Films that contain titanium compared by density of states near the Fermi level and work function

The table lists the density of states near the Fermi level and work function of 17 films that contain titanium, calculated with r2SCAN+SOC in the unnamed plane-wave code. All calculations used structures previously relaxed with PBEsol.

```
crystal         crystal structure                    film  DOS within 0.2 eV of the Fermi level (states/eV per atom)  work function (eV)
HfTi2NbN4(010)               C2/m                   7.6 Å                                                       0.55               3.137
TiW(100)                     Cmmm                   4.7 Å                                                       1.02               3.615
HfTiN(010)                   Cmmm                  15.0 Å                                                       0.69               3.621
ZrTiN(100)                   Cmmm                   6.9 Å                                                       0.58               3.623
ZrTiSi2(100)               Pmn2_1                   7.4 Å                                                       0.54               3.694
HfTiB2(100)                Pmn2_1                   9.4 Å                                                       0.53               3.698
TiNi2Si3(001)                   –  8 Å, Ti at the surface                                                       0.74               3.772
TiTaC2(11-20)                R-3m                   7.7 Å                                                       0.33               3.932
HfTi2N3(10-10)              P-3m1                  10.6 Å                                                       0.43               4.096
Zr3Ti2C5(110)                   –  8 Å, Ti at the surface                                                       0.55               4.135
Ti6Al5Ga(001)                C2/m                   5.9 Å                                                       1.14               4.167
TiNbSi4(110)                 F222                   6.2 Å                                                       0.57               4.203
TiMoN2(10-10)               P-3m1                   7.4 Å                                                       0.57               4.222
Ti2CuAg(110)                 P4mm                   4.5 Å                                                       1.11               4.227
TiAlRu2(110)              Heusler                  17.0 Å                                                       0.71               4.607
TiTaSi4(010)                 Amm2                   7.1 Å                                                       0.39               4.717
TiZnTe4(100)                 P2/m                  17.7 Å                                                       0.45               5.159
```

TiZnTe4(100) has the largest work function in the table (5.159 eV). The smallest work function is found for HfTi2NbN4(010) (3.137 eV). Knowing the work function of a crystal in this table does not allow a useful estimate of its density of states near the Fermi level. Although the work function of Ti6Al5Ga(001) (4.167 eV) is close to that of TiNbSi4(110) (4.203 eV), the density of states near the Fermi level of Ti6Al5Ga(001) is 1.14 states/eV per atom, clearly different from the 0.57 states/eV per atom of TiNbSi4(110).